Calculated values, G0W0@PBE in VASP: band gaps for 13 crystals of space group P3m1, one row per crystal. I used structures relaxed beforehand with LDA. I took the mean atomic mass from the formula, not from the calculations.

```
crystal     band gap (eV)  mean atomic mass (u)
GaAlSb2             0.851                    85
ZnCdSeS             1.686                    72
GaAlAs2             1.708                    62
In3BN4              0.704                    51
SiGe                0.842                    50
Al2GaAsP2           1.808                    43
GaAlP2              2.292                    40
CaZrO3              5.342                    36
Al2InN3             2.294                    35
GaAlN2              4.490                    31
Sc2Al3GaN6          2.348                    27
Sc3BN4              2.834                    25
ScAlN2              4.463                    25
```

I see a tendency for the band gap to be smaller where the mean atomic mass is higher. CaZrO3 and Sc2Al3GaN6 do not fit the trend: mean atomic mass 36 u against 27 u, yet band gap 5.342 eV against 2.348 eV, so the band gap of CaZrO3 is larger. Down the group (GaAlN2 4.490 eV, GaAlP2 2.292 eV, GaAlAs2 1.708 eV, GaAlSb2 0.851 eV) the band gap drops steadily, with no step going the other way.